## Crystals that contain niobium: calculated mean nearest-neighbour distance and formation energy

The mean nearest-neighbour distance and formation energy given below for 19 crystals that contain niobium come from calculations with PBEsol in CP2K 2026.2. The mean atomic mass listed in the table is taken from the formula rather than from the calculations.

```
crystal	mean atomic mass (u)	mean nearest-neighbour distance (Å)	formation energy (eV/atom)
ScNbGe4 (I422)	71.40	2.7510	-0.201
NbRu3 (Cu3Au type)	99.03	2.7363	-0.109
Ti2TaNbAl8 (Cm)	48.79	2.7196	-0.364
NbVMo2 (F-43m)	83.94	2.7123	-0.086
Cs4NbGaCl12 (R-3m)	62.20	2.6024	-1.729
ZrHf3Nb2N6 (P3m1)	74.71	2.2210	-1.787
K2NbBiO6 (Fm-3m)	47.61	2.1816	-1.840
HfTiNb2N4 (P2/m)	58.52	2.1639	-1.649
Sr4Hf3NbO12 (P-1)	58.54	2.1504	-3.364
TiNbN2 (R-3m)	42.20	2.1319	-1.592
TaNbN2 (P-6)	75.47	2.0906	-1.445
Hf3NbO8 (Amm2)	63.03	2.0473	-3.364
NbCr2WN2 (P4/nmm)	68.13	2.0466	-0.650
Y2TaNbO8 (P1)	48.30	2.0300	-3.267
YNbO4 (P2_1)	40.97	2.0237	-3.175
Li2TaNbO6 (C2)	38.37	1.9807	-2.680
NaLiNb2O6 (R3)	31.17	1.9698	-2.565
TaNbAl2O8 (Cm)	37.98	1.8662	-2.961
Nb2O5 (C2/m)	37.97	1.8648	-2.650
```

As a rule, though not in every case, the crystals with a larger mean nearest-neighbour distance are also those with a higher mean atomic mass. A counterexample is Ti2TaNbAl8, whose mean nearest-neighbour distance (2.7196 Å) is larger than that of TaNbN2 (2.0906 Å) but whose mean atomic mass (48.79 u) is lower than the value for TaNbN2 (75.47 u). At one end of the range sits ScNbGe4, whose mean nearest-neighbour distance is 2.7510 Å, and at the other end sits Nb2O5, with 1.8648 Å.